Point defects in crystals that contain indium compared by distance to the site's neighbours and change in volume per atom

The table below holds calculated values of distance to the site's neighbours and change in volume per atom for 8 point defects in crystals that contain indium. All of them come from vdW-DF3-opt2 runs in Quantum ESPRESSO.

```
crystal	crystal structure	defect	mean distance to neighbours (Å)	change in volume (%)
InSb	zinc blende	Na-doped, cell of 32 atoms	2.91	0.5
CuInS2	I-42d	Cl-doped, cell of 32 atoms	2.72	2.0
InAs	zinc blende	Au-doped, cell of 32 atoms	2.53	-1.0
InSe	P-6m2	Ir-doped, cell of 32 atoms	2.44	-1.6
Sc3InN	Pm-3m	P-doped, cell of 40 atoms	2.40	3.7
AlInP2	I-42d	Zn-doped, cell of 32 atoms	2.39	-1.5
In2CdO4	spinel	12.5% Ga	2.05	-2.3
In2Ge2O7	C2/m	Si-doped, cell of 33 atoms	1.65	-2.0
```

Of all entries, Na-doped InSb reaches the largest distance to the site's neighbours (2.91 Å), while Si-doped In2Ge2O7 stays at the smallest (1.65 Å). A larger change in volume per atom tends to go with a larger distance to the site's neighbours. P-doped Sc3InN and Na-doped InSb go against this tendency: P-doped Sc3InN has the larger change in volume per atom (3.7 % against 0.5 %), yet its distance to the site's neighbours is smaller (2.40 Å against 2.91 Å).